Elastic constant C11 and formation energy of crystals that contain tin: calculated values

Calculations with PET-OMat-S in UPET were made for 11 crystals that contain tin, and the elastic constant C11 and formation energy obtained from them are listed below.

```
crystal     structure  C11 (GPa)  formation energy (eV/atom)
Mg2CdSn         F-43m         35                     -0.0314
InCuSn2         P-3m1         68                      0.0233
Zn3Pt3Sn2       P-6m2         75                     -0.2707
Au3Sn           Fm-3m         84                     -0.0345
Al4Sn            R-3m         87                      0.1296
CaCoNiSn2       I-4m2         89                     -0.2536
SiSn         wurtzite        101                      0.1534
TiSiSnC          P3m1        107                      0.5574
Hf3Fe6Sn2C      P-3m1        125                      0.1567
Sn2PbC3          P3m1        224                      0.9832
Si4SnC5           R3m        388                      0.0542
```

- Crystals with a higher formation energy tended to have a higher elastic constant C11 as well.
- One exception was InCuSn2: its formation energy was higher than that of CaCoNiSn2 (0.0233 eV/atom against -0.2536 eV/atom), yet its elastic constant C11, 68 GPa, was lower than the 89 GPa of CaCoNiSn2.
- Averaged over the 4 crystals that contain carbon, the formation energy came to 0.4379 eV/atom, against -0.0406 eV/atom for the remaining crystals.
- Of all the crystals listed, Sn2PbC3 had the highest formation energy and Zn3Pt3Sn2 the lowest.

These calculations said nothing about whether all the crystals could actually be made, and several existed only on paper.